### Calculated volume per atom and density of crystals of two elements

For 7 crystals of two elements, we collect here the volume per atom and density as calculated with EAM using LAMMPS. The mean atomic mass in the table requires no calculation, since it follows from the formula.

\begin{tabular}{lrrrr}
\hline
crystal & structure & volume per atom (Å³) & density (g/cm³) & mean atomic mass (u) \\
\hline
AuPd & I4/mmm & 15.84 & 15.90 & 151.69 \\
TaMo & P4/mmm & 16.67 & 13.79 & 138.45 \\
CuW & CsCl type & 14.03 & 14.64 & 123.69 \\
CoNi3 & P6\_3/mmc & 11.01 & 8.86 & 58.75 \\
Co2Cu & P2/m & 11.34 & 8.85 & 60.47 \\
Co2Pd & I4/mcm & 13.64 & 9.10 & 74.76 \\
NiAg7 & Cmmm & 16.48 & 10.25 & 101.72 \\
\hline
\end{tabular}

The density and the mean atomic mass tend to rise together, with a higher density generally accompanied by a higher mean atomic mass. Still, there are departures from the trend, such as CuW and TaMo. Here CuW has the higher density, at 14.64 g/cm³ against 13.79 g/cm³, while its mean atomic mass is lower, at 123.69 u against 138.45 u. Density is mean atomic mass divided by volume per atom, so TaMo can be less dense than CuW despite its heavier atoms. Those atoms simply take up more room, at 16.67 Å³ per atom compared with 14.03 Å³.